Computed volume per atom and density of states near the Fermi level for crystals that contain rubidium

We calculated the volume per atom and density of states near the Fermi level of 9 crystals that contain rubidium using PBE as implemented in SIESTA, and the results are collected in the following table.

<table>
<tr><th>crystal</th><th>structure</th><th>volume per atom (Å³)</th><th>DOS within 0.2 eV of the Fermi level (states/eV per atom)</th></tr>
<tr><td>RbScRu2O6</td><td>I-42m</td><td>11.954</td><td>0.63</td></tr>
<tr><td>RbScNb2O6</td><td>I-42m</td><td>12.638</td><td>0.61</td></tr>
<tr><td>RbLaIrO4</td><td>I4mm</td><td>14.549</td><td>0.63</td></tr>
<tr><td>Rb2KVF6</td><td>Fm-3m</td><td>17.876</td><td>0.76</td></tr>
<tr><td>RbCu4S3</td><td>P4/mmm</td><td>18.394</td><td>0.50</td></tr>
<tr><td>RbTaCuN2</td><td>P-4m2</td><td>18.488</td><td>0.63</td></tr>
<tr><td>RbAl3C5</td><td>Amm2</td><td>21.951</td><td>0.30</td></tr>
<tr><td>RbYAg8</td><td>C2/m</td><td>23.527</td><td>0.32</td></tr>
<tr><td>Rb2Bi3</td><td>Fmmm</td><td>44.430</td><td>0.38</td></tr>
</table>

The volume per atom tends to decrease as the density of states near the Fermi level increases, so that crystals whose density of states near the Fermi level is higher mostly show a smaller volume per atom. For Rb2KVF6 and RbScRu2O6 the tendency does not hold. With 0.76 states/eV per atom, the density of states near the Fermi level of Rb2KVF6 is higher than the 0.63 states/eV per atom of RbScRu2O6, yet its volume per atom, 17.876 Å³, is larger than 11.954 Å³. The density of states near the Fermi level is highest for Rb2KVF6 (0.76 states/eV per atom) and lowest for RbAl3C5 (0.30 states/eV per atom). Whether each of these crystals can actually be made cannot be decided from such calculations, and some are known only on paper.